The table gives minimum optical phonon frequency, Debye temperature and Young's modulus for 12 crystals that contain nitrogen, calculated with PET-OMat-S in UPET 0.3.1.

| crystal | structure | min. optical phonon at Γ (cm⁻¹) | elastic Debye temperature (K) | Young's modulus (GPa) |
|---|---|---|---|---|
| LiCdN | half-Heusler | 270.81 | 266.0 | 55.01 |
| Al3Ga2As3N2 | Cm | 81.34 | 433.5 | 129.24 |
| SrHfN2 | R-3m | 77.42 | 487.5 | 265.92 |
| Ta2MoCN2 | Amm2 | 166.08 | 541.2 | 414.78 |
| Sc3Al2InN6 | P31m | 143.08 | 548.5 | 161.30 |
| Mg2GeSnN4 | Pc | 121.08 | 553.6 | 183.44 |
| TiTaN2 | P-3m1 | 166.00 | 578.5 | 378.13 |
| TiTa2CN2 | P-6m2 | 106.83 | 579.5 | 431.88 |
| VWN2 | Pmm2 | 203.60 | 655.9 | 509.55 |
| TiNbCr2N2 | P4mm | 154.39 | 682.6 | 365.45 |
| Zr2CrCN2 | P-3m1 | 149.61 | 704.1 | 381.55 |
| HfV5N6 | P-6m2 | 73.25 | 706.2 | 398.73 |

At the top of the range in Debye temperature stands HfV5N6, with 706.2 K. At the bottom stands LiCdN, with 266.0 K. On the whole, the Debye temperature is higher where the Young's modulus is higher. Not every pair follows the tendency. Ta2MoCN2 has a higher Young's modulus than TiNbCr2N2 (414.78 GPa and 365.45 GPa), but its Debye temperature is lower (541.2 K and 682.6 K).